## A table of distance to the site's neighbours and change in volume per atom for lead-doped crystals

Using PBEsol as implemented in GPAW, we computed the distance to the site's neighbours and change in volume per atom of 20 lead-doped crystals, and the table shows them side by side.

```
crystal,crystal structure,defect,mean distance to neighbours (Å),change in volume (%)
BaSrScTaO6,F-43m,"Pb-doped, cell of 40 atoms",2.191,3.23
InCuO2,P6_3/mmc,"Pb-doped, cell of 32 atoms",2.318,2.38
ScTaC2,R-3m,"Pb-doped, cell of 28 atoms",2.369,2.76
NaFeO2,C2/m,"Pb-doped, cell of 32 atoms",2.426,3.05
SiGe,P6_3mc,"Pb-doped, cell of 32 atoms",2.585,1.91
AlP,I-4m2,"Pb-doped, −2% biaxial strain in the (001) plane, cell of 32 atoms",2.623,1.53
Al5As3P2,R3m,"Pb-doped, cell of 40 atoms",2.682,1.59
Al7Sb2P5,R3m,"Pb-doped, cell of 42 atoms",2.700,1.87
In2AsP,R3m,"Pb-doped, cell of 28 atoms",2.714,1.91
NbAlRu2,Heusler,"Pb-doped, cell of 32 atoms",2.734,1.60
TiAl4Cu,I4/mmm,"Pb-doped, cell of 24 atoms",2.774,1.54
LiZn,Fd-3m,"Pb-doped, cell of 32 atoms",2.783,2.99
InCuSe2,I-42d,"Pb-doped, cell of 32 atoms",2.803,1.28
InP,rock salt,"Pb-doped, cell of 32 atoms",2.822,1.04
Cu2ZnSnSe4,I-42m,"Pb-doped, cell of 32 atoms",2.857,4.88
AlGa3Sb4,R3m,"Pb-doped, cell of 32 atoms",2.887,2.50
Al5Cu,P-3m1,"Pb-doped, cell of 24 atoms",2.892,4.21
KGa3,F222,"Pb-doped, cell of 24 atoms",2.917,3.70
GaAlSb2,R3m,"Pb-doped, +2.4% biaxial strain in the (0001) plane, cell of 28 atoms",2.937,1.14
Al,P6_3/mmc,"Pb-doped, +2% biaxial strain in the (0001) plane, cell of 36 atoms",2.986,2.12
```

Knowing the distance to the site's neighbours of a crystal here says little about its change in volume per atom.